## Values of elastic constant C12, elastic constant C44 and shear modulus for a set of crystals of space group P-6

For 6 crystals of space group P-6, I calculated the elastic constant C12, elastic constant C44 and shear modulus with PET-OMat-S in UPET 0.3.1, and the results are in the table below.

| crystal | C12 (GPa) | C44 (GPa) | shear modulus (GPa) |
|---|---|---|---|
| CdW6PbSe6 | 19.71 | 15.8 | 19.8 |
| Mn3Ru3AsP2 | 124.89 | 78.9 | 76.0 |
| ZrCrN2 | 165.00 | 88.6 | 96.6 |
| Ni6Si2Ge | 146.57 | 103.1 | 57.4 |
| HfCrN2 | 204.66 | 105.1 | 104.8 |
| TiCrN2 | 212.12 | 109.3 | 117.3 |

Looking at shear modulus, TiCrN2 comes out highest at 117.3 GPa and CdW6PbSe6 lowest at 19.8 GPa. Where the shear modulus is higher, the elastic constant C12 tends to be higher too. Compare Mn3Ru3AsP2 with Ni6Si2Ge. The shear modulus of Mn3Ru3AsP2 is higher (76.0 GPa against 57.4 GPa), and still its elastic constant C12 of 124.89 GPa is lower than that of Ni6Si2Ge, which is 146.57 GPa.